# Worked example: density, mean nearest-neighbour distance and formation energy of crystals of three elements

Here 6 crystals of three elements are compared by their density, mean nearest-neighbour distance and formation energy, each value calculated with PBEsol as implemented in VASP.

| crystal | structure | density (g/cm³) | mean nearest-neighbour distance (Å) | formation energy (eV/atom) |
|---|---|---|---|---|
| Si4SnC3 | Pm | 4.133 | 1.87 | 0.519 |
| In5BN6 | R3 | 6.955 | 1.91 | −0.052 |
| HfSi3C4 | Amm2 | 5.529 | 1.92 | −0.054 |
| Ta3WC2 | P-3m1 | 15.639 | 2.16 | −0.521 |
| HfNb3N4 | P-6m2 | 10.024 | 2.19 | −1.497 |
| NbPtSi | half-Heusler | 9.992 | 2.57 | −0.425 |

Mean nearest-neighbour distance and formation energy tend to move in opposite directions here, a larger mean nearest-neighbour distance mostly coming with a lower formation energy. NbPtSi runs against this trend. Its mean nearest-neighbour distance is larger than that of Ta3WC2 (2.57 Å against 2.16 Å), yet its formation energy is higher (−0.425 eV/atom against −0.521 eV/atom).